Crystals that contain aluminium: minimum direct gaps

The minimum direct gaps of 11 crystals that contain aluminium follow. They were calculated with GPAW, using r2SCAN+D3(BJ). The geometries come from an earlier relaxation with PBE. The mean atomic mass is not a calculated result. It follows from the formula.

```
crystal      structure  mean atomic mass (u)  minimum direct gap (eV)
Al2O3             R-3c                    20                    6.852
K4LiAlF8          C2/m                    24                    6.481
AlIn3O6             Cm                    47                    1.962
Al4Ga4As3P5         Cm                    48                    1.709
Al3Ga2As3P2       Imm2                    51                    1.706
AlGaIn2S6        P-6m2                    52                    0.591
AlIn5N6           P3m1                    57                    0.263
AlGa2SbP2        I-4m2                    58                    0.793
Al2In4As3P3       P3m1                    69                    0.866
AlInCu2Se4       P-3m1                    73                    1.113
AlSb          wurtzite                    74                    1.331
```

The minimum direct gap is largest for Al2O3, 6.852 eV, and smallest for AlIn5N6, 0.263 eV. There is a negative tendency. Where the mean atomic mass is higher, the minimum direct gap is mostly smaller.

Not every pair fits. For AlSb the mean atomic mass is 74 u and the minimum direct gap is 1.331 eV. For AlGaIn2S6 they are 52 u and 0.591 eV. The minimum direct gap of AlSb is larger, although its mean atomic mass is higher. Crystals that contain indium: 5 entries, mean minimum direct gap 0.959 eV. All others: mean minimum direct gap 3.145 eV.